Each row holds one of 12 magnesium-doped crystals. The columns give the distance to the site's neighbours and change in volume per atom, calculated with r2SCAN in VASP.

\begin{tabular}{lrrrr}
\hline
crystal & crystal structure & defect & mean distance to neighbours (Å) & change in volume (\%) \\
\hline
Ag2CO3 & P2\_1/m & Mg-doped, cell of 36 atoms & 1.983 & 0.622 \\
GaIn5N6 & P3m1 & Mg-doped, cell of 36 atoms & 2.083 & -1.024 \\
CdO & rock salt & Mg-doped, cell of 32 atoms & 2.215 & -1.627 \\
CdZnS2 & P3m1 & Mg-doped, cell of 36 atoms & 2.467 & 0.773 \\
AlIn2P3 & P3m1 & Mg-doped, cell of 24 atoms & 2.495 & -0.603 \\
CdSiP2 & I-42d & Mg-doped, cell of 32 atoms & 2.534 & -0.272 \\
AlInAsP & Pmm2 & Mg-doped, cell of 32 atoms & 2.552 & 1.032 \\
TlCl & rock salt & Mg-doped, cell of 32 atoms & 2.554 & -2.455 \\
GaInAs2 & R3m & Mg-doped, cell of 28 atoms & 2.555 & -0.797 \\
Ga3In2Sb5 & R3m & Mg-doped, cell of 30 atoms & 2.748 & -0.912 \\
ZnIr2B2 & I4/mmm & Mg-doped, cell of 25 atoms & 2.770 & 0.725 \\
ScIr2 & cubic Laves & Mg-doped, cell of 24 atoms & 3.084 & -0.188 \\
\hline
\end{tabular}

The largest distance to the site's neighbours in the table belongs to Mg-doped ScIr2, at 3.084 Å. The smallest belongs to Mg-doped Ag2CO3, at 1.983 Å. No clear link between the distance to the site's neighbours and the change in volume per atom appears in these data. Mg-doped TlCl and Mg-doped GaInAs2 have nearly the same distance to the site's neighbours, at 2.554 Å and 2.555 Å. Their values of the change in volume per atom differ clearly, at -2.455 % and -0.797 %.